For 13 crystals of three elements we computed the longitudinal speed of sound, shear modulus and Poisson's ratio with PBE in the unnamed plane-wave code, and the results are collected in the table.

```
crystal   structure  longitudinal speed of sound (km/s)  shear modulus (GPa)  Poisson's ratio
Sc3HfN4       Pm-3m                               8.191                171.5            0.190
TaV2B6         R-3m                               8.731                222.3            0.192
SiGe4Sn3      P-43m                               4.334                 33.2            0.231
Sn4SeS7         R3m                               3.992                 24.0            0.233
Rb2TaCl6      Fm-3m                               2.217                  5.1            0.284
Y2Ga5In      I4/mmm                               4.053                 32.0            0.284
LiCuO2         C2/m                               5.508                 39.1            0.288
Nb6BiSb        Pm-3                               5.203                 73.6            0.306
TiAlCu2      P4/mmm                               5.675                 49.7            0.325
NbVW2          P2/m                               5.041                 76.9            0.353
CdHgS2       Pmn2_1                               3.524                 16.4            0.356
InAuSn2       P-3m1                               2.570                 11.5            0.368
MnCoO3          R-3                               6.717                 52.4            0.370
```

The longitudinal speed of sound spans the range from 2.217 km/s for Rb2TaCl6 to 8.731 km/s for TaV2B6. There is a tendency in the table: a higher longitudinal speed of sound mostly comes with a higher shear modulus. Compare TiAlCu2 with NbVW2. Although TiAlCu2 has a higher longitudinal speed of sound (5.675 km/s versus 5.041 km/s), its shear modulus is lower (49.7 GPa versus 76.9 GPa). Of the crystals in the table, 3 contain tin. Their mean longitudinal speed of sound is 3.632 km/s, while the others have a mean of 5.486 km/s.